# Table of densities for crystals of space group P-1

What follows is a table of densities for 10 crystals of space group P-1, computed with PBE in the unnamed code. I should add that the mean atomic mass was not calculated in the runs. You get it from the formula alone.

| crystal | mean atomic mass (u) | density (g/cm³) |
|---|---|---|
| Hg | 201 | 10.76 |
| AlCu | 45 | 5.33 |
| AlGeSbH2 | 45 | 4.45 |
| CaYC2N2 | 30 | 3.67 |
| MgI2 | 93 | 2.98 |
| BeTeS4 | 44 | 2.98 |
| BF | 15 | 2.02 |
| B6N | 11 | 1.95 |
| Mg | 24 | 1.74 |
| Na | 23 | 1.03 |

Hg has the highest density in the table, at 10.76 g/cm³. The lowest density belongs to Na, at 1.03 g/cm³. As a rough guide, the crystals whose mean atomic mass is higher are mostly also the ones whose density is higher. Compare Mg with BF: the mean atomic mass is 24 u for Mg and 15 u for BF, so Mg has the higher mean atomic mass. Even so, its density of 1.74 g/cm³ is lower than the 2.02 g/cm³ of BF. It may look odd that Mg is less dense than BF when its atoms are heavier. The explanation is that they take up more room, 23.2 Å³ per atom against 12.3 Å³. Density is mean atomic mass over volume per atom, so the extra volume more than makes up for the extra mass. A further case is Na compared with B6N. Its mean atomic mass is higher, 23 u rather than 11 u, while its density is lower, 1.03 g/cm³ rather than 1.95 g/cm³. Although the atoms of Na are heavier than those of B6N, Na is less dense. Each atom takes up more room, 36.9 Å³ against 9.6 Å³, and because density is mean atomic mass divided by volume per atom, that difference outweighs the larger mass.